For 15 films with (100) faces, the table gives the surface energy and mean nearest-neighbour distance that GPAW yields at the PBEsol level.

| crystal | crystal structure | film | surface energy (J/m²) | mean nearest-neighbour distance (Å) |
|---|---|---|---|---|
| Si2Ge2SnC(100) | I-4m2 | 5.5 Å | 0.702 | 2.23 |
| PdSeS(100) | Pca2_1 | 8.7 Å | 0.619 | 2.27 |
| CoGe(100) | C2/m | 5.7 Å | 2.045 | 2.34 |
| Al3AsP2(100) | Imm2 | 7.8 Å | 0.912 | 2.36 |
| PdPtSiGe(100) | Pmn2_1 | 7.2 Å | 1.535 | 2.40 |
| Ba2Ni5Ge4(100) | C2/m | 5.4 Å | 1.110 | 2.46 |
| TaNbSe8(100) | P422 | 5.9 Å | 0.185 | 2.48 |
| NiPtW(100) | Imm2 | 5.4 Å | 2.772 | 2.50 |
| NbAs(100) | I4_1md | 5.2 Å | 2.591 | 2.56 |
| NbAs2(100) | C2/m | 12.2 Å | 1.667 | 2.61 |
| InCuAgSn(100) | Pmn2_1 | 6.2 Å | 0.789 | 2.61 |
| W3Mo2(100) | C2/m | 7.0 Å | 3.757 | 2.62 |
| GaIn2Sb3(100) | Imm2 | 9.0 Å | 0.466 | 2.70 |
| SnPb2TeSe2(100) | Immm | 6.5 Å | 0.487 | 2.94 |
| Na3In(100) | I4/mmm | 9.7 Å | 0.326 | 3.24 |

Across the table, the mean nearest-neighbour distance gives no clear guide to the surface energy.